The density, effective hole mass and lattice parameter a of crystals of space group P3m1 that contain phosphorus

In this section we turn to 13 crystals of space group P3m1 that contain phosphorus, whose density, effective hole mass and lattice parameter a were calculated with PBE using Quantum ESPRESSO and are set out in the table below. The mean atomic mass in the table is not a result of the calculations but follows directly from the chemical formula.

| crystal | density (g/cm³) | mean atomic mass (u) | hole mass (mₑ) | a (Å) |
|---|---|---|---|---|
| AlB2PN2 | 3.115 | 17.9 | 0.380 | 3.0003 |
| B3P2N | 3.041 | 18.1 | 0.362 | 3.0158 |
| GaB2PN2 | 4.191 | 25.1 | 0.376 | 3.0314 |
| InB2PN2 | 4.814 | 32.6 | 0.293 | 3.1441 |
| GaBP2 | 3.697 | 35.6 | 0.321 | 3.5225 |
| GaAlP2 | 3.162 | 39.7 | 0.315 | 3.8816 |
| AlGa2P3 | 3.437 | 43.2 | 0.254 | 3.8950 |
| AlGa5P6 | 3.715 | 46.8 | 0.267 | 3.8965 |
| Al2Ga4As3P3 | 4.049 | 54.2 | 0.198 | 3.9648 |
| GaInP2 | 4.337 | 61.6 | 0.171 | 4.0405 |
| Ga3As2P | 4.744 | 65.0 | 0.107 | 4.0067 |
| GaIn2P3 | 4.412 | 65.4 | 0.119 | 4.1100 |
| GaIn5P6 | 4.510 | 69.1 | 0.122 | 4.1498 |

Of the crystals listed, AlB2PN2 has the largest effective hole mass, 0.380 mₑ, and Ga3As2P the smallest, at 0.107 mₑ. A tendency can be seen between the two properties, in that a larger effective hole mass usually comes with a lower mean atomic mass.

A departure from this tendency is seen for GaIn5P6 and Ga3As2P. Of the two, GaIn5P6 has the larger effective hole mass, 0.122 mₑ compared with 0.107 mₑ, whereas its mean atomic mass, 69.1 u, is higher than the 65.0 u of Ga3As2P. The series AlB2PN2 0.380 mₑ, GaB2PN2 0.376 mₑ, InB2PN2 0.293 mₑ differs only in one element, taken from successively lower rows of the same group, and the effective hole mass drops at every step. Grouping the crystals shows a mean effective hole mass of 0.346 mₑ for the 5 that contain boron, set against 0.194 mₑ for all the others.